For 11 crystals of space group Cmcm, the mean nearest-neighbour distances were calculated with PBEsol. The calculations were done in VASP. The table shows the results. The mean atomic mass depends only on the chemical formula. It is therefore not a calculated property.

```
crystal	mean nearest-neighbour distance (Å)	mean atomic mass (u)
Al6Ni	2.504	32
SrCaTi2O6	2.058	32
Si3Ge	2.360	39
CdAgPO4	1.757	45
SrZrO3	2.186	45
BaSrZrO4	2.199	54
ZrTa2C3	2.225	82
CsLuCdS3	2.681	86
CsLuCdSe3	2.803	110
CsLuCdTe3	3.001	134
MgBi2	3.129	147
```

The largest mean nearest-neighbour distance in the table belongs to MgBi2 (3.129 Å). The smallest mean nearest-neighbour distance belongs to CdAgPO4 (1.757 Å). When the mean atomic mass is higher, the mean nearest-neighbour distance is usually larger too. One exception can be seen when CdAgPO4 is compared with Al6Ni. CdAgPO4 has the higher mean atomic mass, 45 u against 32 u. But its mean nearest-neighbour distance is smaller, 1.757 Å against 2.504 Å.